In this table you will find 8 films that contain gallium. I computed their ionisation energy, electron affinity and band gap with r2SCAN, running VASP 6.6.1. These values rest on structures that had already been relaxed, using PBEsol rather than the present method.

```
crystal          crystal structure    film  ionisation energy (eV)  electron affinity (eV)  band gap (eV)
LiGaO2(001)               I4_1/amd  10.7 Å                     5.8                   3.666            2.2
Al4GaSb5(100)                 Imm2   4.4 Å                     5.3                   3.709            1.6
Al2GaInSb4(010)                 Cm   4.4 Å                     5.2                   3.712            1.4
AlGa3As2P2(010)                 Cm   9.8 Å                     5.4                   4.340            1.1
Ga2HgSe2(010)                 C2/m   5.6 Å                     5.3                   4.322            1.0
AlGa2P2N(100)                 Imm2   7.2 Å                     5.3                   4.479            0.8
Al2Ga3P5(11-20)                R3m   5.8 Å                     5.7                   5.083            0.7
GaBi(110)              zinc blende   9.0 Å                     4.1                   3.929            0.2
```

At one end of the range in electron affinity stands Al2Ga3P5(11-20) with 5.083 eV, at the other LiGaO2(001) with 3.666 eV. If I compare two crystals from the table, the one with the larger electron affinity more often than not has the smaller band gap. Not every pair fits. For AlGa3As2P2(010) and GaBi(110) the electron affinity is 4.340 eV and 3.929 eV, the band gap 1.1 eV and 0.2 eV, so AlGa3As2P2(010) has the larger band gap in spite of its larger electron affinity.